Values of effective hole mass and minimum direct gap for 19 crystals that contain tin. They were calculated in VASP with PBEsol.

| crystal | structure | hole mass (mₑ) | minimum direct gap (eV) |
|---|---|---|---|
| Sn5PbC6 | P3m1 | 0.129 | 0.35 |
| KSnI2Br | Amm2 | 0.063 | 0.39 |
| Sn3As4 | P-43m | 0.354 | 0.67 |
| ZrSnS4 | P-4m2 | 0.651 | 0.86 |
| Zr2HfSnS8 | I-4 | 0.527 | 1.07 |
| GeSnN2 | Ima2 | 0.561 | 1.44 |
| SnPN3 | Amm2 | 0.858 | 1.47 |
| RbYSn2O6 | I-42m | 1.199 | 1.47 |
| SrCaSn2O6 | Fm-3m | 0.978 | 1.48 |
| TiSi2SnO8 | Pm | 1.536 | 1.59 |
| K2SnSe3 | P-1 | 0.778 | 1.61 |
| Mg4SiGeSn2N8 | P1 | 0.731 | 1.82 |
| ZrSiSn2O8 | Cmm2 | 1.674 | 1.98 |
| SnSiO4 | I4_1md | 1.363 | 2.35 |
| LaNbSn2O6 | R-3 | 0.649 | 2.37 |
| Sn2PClO4 | Ama2 | 0.656 | 2.49 |
| HfSi2SnO8 | Immm | 1.543 | 2.52 |
| GeSnO4 | P6_3 | 3.285 | 2.54 |
| ZrHfSnPb3O9 | Pm | 0.762 | 2.84 |

Effective hole mass and minimum direct gap tend to rise together. Where the effective hole mass is larger, the minimum direct gap is mostly larger. An example that breaks the trend is RbYSn2O6, whose effective hole mass of 1.199 mₑ is larger than the 0.649 mₑ of LaNbSn2O6, but whose minimum direct gap of 1.47 eV is smaller than the 2.37 eV of LaNbSn2O6.

TiSi2SnO8 and Sn2PClO4 do not follow the trend either. The effective hole mass of TiSi2SnO8 (1.536 mₑ) is larger than that of Sn2PClO4 (0.656 mₑ), but the minimum direct gap of TiSi2SnO8 (1.59 eV) is smaller than the minimum direct gap of Sn2PClO4 (2.49 eV). For effective hole mass, the top value is 3.285 mₑ, for GeSnO4. The bottom value is 0.063 mₑ, for KSnI2Br.